For 10 crystals of space group Pmm2 that contain silicon, the formation energy, density and volume per atom were calculated in GPAW with PBEsol. The results are tabulated here.

| crystal | formation energy (eV/atom) | density (g/cm³) | volume per atom (Å³) |
|---|---|---|---|
| Zr2HfTiSi4 | −0.593 | 6.445 | 16.78 |
| Si4Ge6SnPb | 0.092 | 5.075 | 23.83 |
| Hf5W3Si6Ge2 | −0.289 | 11.009 | 16.57 |
| ZrSiSnC | 0.305 | 5.740 | 18.08 |
| TiNbSiGe | −0.474 | 6.500 | 15.42 |
| Ti3NbSi2C2 | −0.318 | 4.868 | 13.50 |
| Si2Ge3Sn3 | 0.098 | 4.972 | 26.31 |
| Si2GeSn | 0.097 | 4.291 | 23.95 |
| Si5Ge6Sn | 0.048 | 4.282 | 22.46 |
| La2InRu6Si3 | −0.428 | 8.642 | 17.35 |

Where the volume per atom is larger, the formation energy is usually higher too. One case against the trend: for Zr2HfTiSi4 the volume per atom is 16.78 Å³ and the formation energy is −0.593 eV/atom, for Ti3NbSi2C2 the volume per atom is 13.50 Å³ and the formation energy is −0.318 eV/atom. The larger volume per atom here comes with the lower formation energy. The mean formation energy is 0.128 eV/atom among the 5 crystals that contain tin and −0.420 eV/atom among the others. The highest formation energy belongs to ZrSiSnC, at 0.305 eV/atom. The lowest formation energy belongs to Zr2HfTiSi4, at −0.593 eV/atom.